## The maximum shift of a host atom and defect formation energy of point defects in crystals that contain zinc

We calculated the maximum shift of a host atom and defect formation energy of 15 point defects in crystals that contain zinc with SevenNet-l3i5 in SevenNet 0.13.0, and the results are listed below.

```
crystal       crystal structure                                                                     defect  max. shift of a host atom (Å)  defect formation energy (eV)
Mg2Zn4Te3Se3               P3m1                                          Mg interstitial, cell of 37 atoms                           2.67                         0.709
ZnHgS2                      R3m                        S vacancy (next to 3 Hg and 1 Zn), cell of 27 atoms                           0.67                         0.862
ZnS                 zinc blende                                                S vacancy, cell of 31 atoms                           0.58                         2.438
Zn5CdO6                      R3                                 Zn vacancy (site 1 of 3), cell of 23 atoms                           0.53                         5.183
MgZn2O3                    P3m1                                  O vacancy (site 5 of 6), cell of 35 atoms                           0.27                         4.049
ZnIn4CdO8                 F-43m                                               In vacancy, cell of 27 atoms                           0.27                         8.034
ZnCdTeSe                    R3m                                               Cd vacancy, cell of 27 atoms                           0.25                         2.212
MgZnSi2O6                    R3                        O vacancy (next to 1 Mg and 2 Si), cell of 39 atoms                           0.24                         6.846
MgZnO2                      R3m  Li interstitial, +3% biaxial strain in the (0001) plane, cell of 29 atoms                           0.18                        -0.471
MgZn2CdO4                  P3m1                        O vacancy (next to 1 Mg and 3 Zn), cell of 31 atoms                           0.12                         4.633
Zn6TeSe3S2                 P3m1                           Se-on-S antisite (site 2 of 2), cell of 36 atoms                           0.11                         0.060
ZnCd5Se4S2                 P3m1                           Se-on-S antisite (site 2 of 2), cell of 36 atoms                           0.09                         0.039
ZnSiP2                    I-42d                                        Si-on-Zn antisite, cell of 32 atoms                           0.09                         1.306
ZnCu2PbS4                   I-4                                 Cu vacancy (site 1 of 2), cell of 31 atoms                           0.07                         1.308
ZnAlGaO4                    R3m                                        Ga-on-Al antisite, cell of 28 atoms                           0.07                         2.439
```

The 3 crystals that contain tellurium have a mean maximum shift of a host atom of 1.01 Å. The others average 0.27 Å. Sorting by maximum shift of a host atom leaves the defect formation energy scattered without a clear pattern. Each defect is neutral, and its energy assumes that atoms are exchanged with the pure elements.